### Calculated band gap and effective electron mass of crystals that contain zirconium

The table lists the band gap and effective electron mass of 12 crystals that contain zirconium, calculated with r2SCAN in VASP. Crystal structures were relaxed beforehand with LDA. The mean atomic mass is not a calculated quantity. It follows directly from the chemical formula. It is not established by these calculations that all listed crystals can be synthesised, and some of them exist only as models.

```
crystal	band gap (eV)	electron mass (mₑ)	mean atomic mass (u)
ZrSnPb2O6 (R3m)	3.50	0.351	72.03
Zr3HfO8 (C222)	4.65	0.635	48.35
BaZr2PbO6 (Pmm2)	4.03	0.679	62.30
ZrHf2Si2SnO12 (C2)	4.49	0.861	45.28
ZrSnPb2O6 (P4mm)	2.82	0.345	72.03
Mg2ZrSnO6 (P4/mmm)	1.68	0.308	35.45
ZrGeO4 (Pmmn)	1.88	0.314	37.98
Sr2ZrSnS2O4 (I4/m)	3.36	0.388	51.33
BaZr2PbO6 (Cm)	4.03	0.644	62.30
BaZrSnPbO6 (Pmm2)	3.86	0.478	65.05
Ba2ZrSnO6 (P4/mmm)	4.19	0.397	58.06
BaZr2PbO6 (Cmmm)	3.62	0.605	62.30
```

The effective electron mass of ZrHf2Si2SnO12, 0.861 mₑ, is the maximum of the set. The minimum, 0.308 mₑ, belongs to Mg2ZrSnO6. The data show a general trend of band gap rising with effective electron mass. For BaZr2PbO6 (Pmm2) and Zr3HfO8 the trend does not hold: BaZr2PbO6 (Pmm2) has the larger effective electron mass (0.679 mₑ, 0.635 mₑ for Zr3HfO8), and its band gap of 4.03 eV is smaller than the 4.65 eV of Zr3HfO8.